**Change in volume per atom and distance to the site's neighbours of point defects in crystals that contain molybdenum**

This table records the calculated change in volume per atom and distance to the site's neighbours for 9 point defects in crystals that contain molybdenum. All calculations were done with PBE+D3(BJ) in VASP.

```
crystal     crystal structure                                             defect  change in volume (%)  mean distance to neighbours (Å)
Mo2Se3S                  P3m1  25% In, −0.75% biaxial strain in the (0001) plane                  3.27                             2.77
Mo4Te3S5                   Cm                                             25% Sc                  3.03                             2.64
TiMoTe2S2               P-6m2                                           11.1% Nb                  0.28                             2.75
W3MoTe2Se6               P3m1                         Sb-doped, cell of 36 atoms                  0.27                             2.74
Mo2TeSe2S               P-3m1                         Sb-doped, cell of 36 atoms                  0.10                             2.74
WMoSe2S2                  R3m                         Cl-doped, cell of 24 atoms                 −0.21                             2.50
W2Mo2Se5S3               P3m1                          V-doped, cell of 36 atoms                 −0.48                             2.47
Mo2TeSe3                P-3m1                         Br-doped, cell of 36 atoms                 −0.72                             2.61
TaW2MoSe8                Pmm2                          P-doped, cell of 24 atoms                 −1.26                             2.42
```

In this set, the change in volume per atom was largest for Mo2Se3S with 25% In, with 3.27 %, and smallest for P-doped TaW2MoSe8, with −1.26 %. Across the table, the change in volume per atom was generally larger for crystals whose distance to the site's neighbours was larger. Comparing Sb-doped W3MoTe2Se6 with Mo4Te3S5 with 25% Sc went against the tendency: the distance to the site's neighbours of Sb-doped W3MoTe2Se6 was larger (2.74 Å against 2.64 Å), yet its change in volume per atom was smaller (0.27 % against 3.03 %).